**Calculated values of elastic constant C13, density and elastic constant C11 for crystals of space group P4/mmm**

We calculated the elastic constant C13, density and elastic constant C11 of 12 crystals of space group P4/mmm with PET-MAD-S 1.6, using UPET 0.3.1, and collect the results in the table below.

```
crystal,C13 (GPa),density (g/cm³),C11 (GPa)
CsRbF2,12,4.27,42.80
MgSnTeSe,17,5.40,92.44
CdHgS2,58,7.57,112.70
CaMgS2,31,2.59,128.12
BeHgS2,62,6.48,142.25
TaNbS2F4,18,4.42,254.07
TiNbRu2,104,9.27,275.23
Al2PtRu,134,10.62,342.21
SiPbB12,44,4.26,370.11
Ti3NbN4,112,6.15,432.45
HfWC2,124,14.39,477.81
RhW,204,16.27,559.54
```

For the majority of entries, a crystal whose density is higher than that of another also has a higher elastic constant C13. For MgSnTeSe and SiPbB12 the trend is reversed: MgSnTeSe has the higher density of the two (5.40 g/cm³ against 4.26 g/cm³), while its elastic constant C13 is lower (17 GPa against 44 GPa). The density ranges from 2.59 g/cm³ for CaMgS2 to 16.27 g/cm³ for RhW.